The elastic constant C12 and band gap of 8 crystals of space group P4/nmm are tabulated below. I obtained them from calculations with LDA, carried out in CP2K.

```
crystal	C12 (GPa)	band gap (eV)
ZrSiS	85.5	0.0
ZrSiTe	51.4	0.0
ZrSnTe	75.4	0.0
ZrGeTe	68.0	0.0
ZnSe	16.3	1.6
BiBrO	66.9	2.0
SnO	88.9	0.0
BiClO	78.2	2.4
```

There is no consistent pattern linking elastic constant C12 to band gap among these entries.